**Crystals of three elements: effective hole mass and minimum direct gap**

GPAW was used to calculate effective hole mass and minimum direct gap at the r2SCAN+D3(BJ) level for 10 crystals of three elements, and the table reports the values obtained. The crystal structures were relaxed beforehand with PBE+D3(BJ).

```
crystal  structure  hole mass (mₑ)  minimum direct gap (eV)
Na3HI2      P4/mmm           1.392                      4.5
BiBrO       P4/nmm           0.982                      2.7
CdHgBr4      P-4m2           0.811                      2.2
ZnSiN2         R3m           0.677                      1.1
CdHgI4       P-4m2           0.603                      1.9
Al2SeS       P-6m2           0.540                      2.7
HgPbSe2        R3m           0.487                      0.8
HgPbS2         R3m           0.481                      1.4
GaInS2          Pm           0.369                      1.4
HgPbTe2        R3m           0.351                      0.8
```

On the whole, minimum direct gap follows effective hole mass. Entries with a larger effective hole mass mostly show a larger minimum direct gap. ZnSiN2 and Al2SeS deviate from this tendency. ZnSiN2 has the larger effective hole mass of the two (0.677 mₑ against 0.540 mₑ), yet its minimum direct gap is smaller than that of Al2SeS (1.1 eV against 2.7 eV). Of the crystals in the table, 3 contain lead. Their mean effective hole mass is 0.440 mₑ, compared with 0.768 mₑ for the others. The largest effective hole mass in the table belongs to Na3HI2 (1.392 mₑ), the smallest to HgPbTe2 (0.351 mₑ).